The table lists the change in volume per atom and distance to the site's neighbours of 9 platinum-doped crystals, calculated with SevenNet-0 in SevenNet.

```
crystal    crystal structure                      defect  change in volume (%)  mean distance to neighbours (Å)
Ni2B                  I4/mcm  Pt-doped, cell of 24 atoms                   2.8                            2.557
CoNiPdSi6               P3m1  Pt-doped, cell of 36 atoms                   1.9                            2.488
Al2O3                   R-3c  Pt-doped, cell of 40 atoms                   1.8                            2.051
TiFe               CsCl type  Pt-doped, cell of 32 atoms                   1.6                            2.650
Al2NiRu              Heusler  Pt-doped, cell of 32 atoms                   1.2                            2.608
FeCo               CsCl type  Pt-doped, cell of 32 atoms                   1.0                            2.568
Al4CuRh                 I422  Pt-doped, cell of 24 atoms                   0.5                            2.612
V3Ir                   Pm-3n  Pt-doped, cell of 32 atoms                   0.4                            2.698
Mo                       bcc  Pt-doped, cell of 32 atoms                   0.1                            2.745
```

- Of all entries, Pt-doped Ni2B has the largest change in volume per atom, 2.8 %, and Pt-doped Mo the smallest, 0.1 %.
- As a tendency, change in volume per atom and distance to the site's neighbours move in opposite directions across these crystals.
- The tendency does not hold for Pt-doped Ni2B and Pt-doped Al2O3. With 2.8 % against 1.8 %, Pt-doped Ni2B leads in change in volume per atom, while its distance to the site's neighbours of 2.557 Å is larger than the 2.051 Å of Pt-doped Al2O3.